# Calculation of effective electron mass, volume per atom and effective hole mass for crystals of space group P3

For 7 crystals of space group P3, the effective electron mass, volume per atom and effective hole mass were calculated with GPAW 26.7.0 at the PBE level. The results are given in the table. The mean atomic mass was determined from the formula of each crystal, not from the calculations.

```
crystal,electron mass (mₑ),volume per atom (Å³),mean atomic mass (u),hole mass (mₑ)
Si9SnC2,0.298,17.5,32.96,0.324
Si3C,0.459,15.0,24.07,0.444
Si3GeO8,0.644,16.7,23.74,1.942
Si2GeCO8,0.838,14.1,22.40,2.012
SiGe3O8,0.518,17.7,31.16,2.369
K3SO2,0.693,23.1,30.23,3.053
K3S2O,0.479,27.2,32.90,3.699
```

Among the crystals listed, the volume per atom is largest for K3S2O, at 27.2 Å³, and smallest for Si2GeCO8, at 14.1 Å³. Where the volume per atom is larger, the mean atomic mass is mostly higher too.

A departure from this tendency is seen for K3SO2 and Si9SnC2. Although the volume per atom of K3SO2 (23.1 Å³) is larger than that of Si9SnC2 (17.5 Å³), its mean atomic mass is lower, at 30.23 u against 32.96 u. For the 3 entries that contain carbon, the volume per atom averages 15.5 Å³. The remaining entries average 21.2 Å³.